For 6 point defects in crystals that contain germanium, we calculated the density of states near the Fermi level, change in volume per atom and distance to the site's neighbours with GFN1-xTB in tblite 0.8.0, and the results are collected in the table below.

```
crystal	crystal structure	defect	DOS within 0.4 eV of the Fermi level (states/eV per atom)	change in volume (%)	mean distance to neighbours (Å)
Ge6SnC	P3m1	In-doped, cell of 32 atoms	0.129	-1.470	2.41
Ge	I4_1/amd	3.12% As, +0.5% biaxial strain in the (001) plane	0.136	0.107	2.56
Si4Ge3Sn	P3m1	Pb-doped, cell of 32 atoms	0.166	0.575	2.66
Si6Ge5C	P3m1	Sb-doped, cell of 36 atoms	0.124	0.660	2.61
Si3Ge3C2	R3m	As-doped, cell of 32 atoms	0.117	0.710	2.44
Si5Ge4C	I-4m2	20% Ga	0.214	2.418	2.55
```

Si5Ge4C with 20% Ga shows the largest change in volume per atom in the set, 2.418 %, and In-doped Ge6SnC the smallest, -1.470 %. For these crystals, knowing the change in volume per atom gives little indication of the density of states near the Fermi level.